The table below collects the calculated linear thermal expansion coefficient at 300 K and elastic constant C12 of 13 crystals of two elements, obtained with PET-OMAD-S in UPET.

```
crystal     structure  linear thermal expansion at 300 K (×10⁻⁶/K)  C12 (GPa)
BaZn        CsCl type                                        22.82      15.00
SrMg2        P6_3/mmc                                        27.95      16.99
Mg2Si    antifluorite                                        13.54      23.81
Mg2Ge    antifluorite                                        20.59      25.05
ScGa3      Cu3Au type                                        19.26      49.61
HfAl3      Cu3Au type                                        14.32      84.21
IrSn2        fluorite                                         9.69      92.58
AgPt           P4/mmm                                        12.49      94.15
HfO2         I4_1/amd                                         2.71     105.56
ScRh        CsCl type                                        10.14     112.14
TaGa3          I4/mmm                                        17.02     145.43
HfMo2     cubic Laves                                         5.08     154.87
NiRh3           P-6m2                                         9.79     168.69
```

At the top of the range in linear thermal expansion coefficient at 300 K stands SrMg2 with 27.95 ×10⁻⁶/K, while HfO2, with 2.71 ×10⁻⁶/K, sits at the bottom. As a rule, the elastic constant C12 tends to be lower where the linear thermal expansion coefficient at 300 K is larger. One exception is TaGa3: its linear thermal expansion coefficient at 300 K is larger than that of IrSn2 (17.02 ×10⁻⁶/K against 9.69 ×10⁻⁶/K), yet its elastic constant C12, 145.43 GPa, is higher than that of IrSn2, 92.58 GPa. The 3 crystals that contain hafnium have a mean linear thermal expansion coefficient at 300 K of 7.37 ×10⁻⁶/K, the others one of 16.33 ×10⁻⁶/K.